The table lists the basal-plane product of resistivity and mean free path and Drude plasma energy of 14 crystals of space group P3m1, all calculated with PBEsol in GPAW.

| crystal | basal-plane product of resistivity and mean free path (×10⁻¹⁶ Ω m²) | Drude plasma energy (eV) |
|---|---|---|
| WSiC2 | 17.0 | 3.8 |
| ZrHfCN | 21.4 | 4.4 |
| HfNbWC3 | 13.1 | 4.7 |
| TaNbSi | 11.3 | 5.0 |
| ZrWN | 13.7 | 5.0 |
| TiTaMo | 9.5 | 5.0 |
| HfWN | 13.5 | 5.1 |
| TiWN | 10.4 | 5.4 |
| NbWC | 11.3 | 5.7 |
| InCuAuPd | 11.0 | 6.3 |
| InCuAuSb | 10.8 | 6.7 |
| NiIrRu2 | 5.7 | 6.7 |
| AlCuPt | 8.4 | 7.0 |
| AlCuAg | 9.2 | 7.6 |

In most cases, a larger basal-plane product of resistivity and mean free path went with a lower Drude plasma energy. NbWC and TiTaMo went against this. With a basal-plane product of resistivity and mean free path of 11.3 ×10⁻¹⁶ Ω m², NbWC exceeded TiTaMo, at 9.5 ×10⁻¹⁶ Ω m², yet the Drude plasma energy of NbWC was 5.7 eV and thus higher than the 5.0 eV of TiTaMo.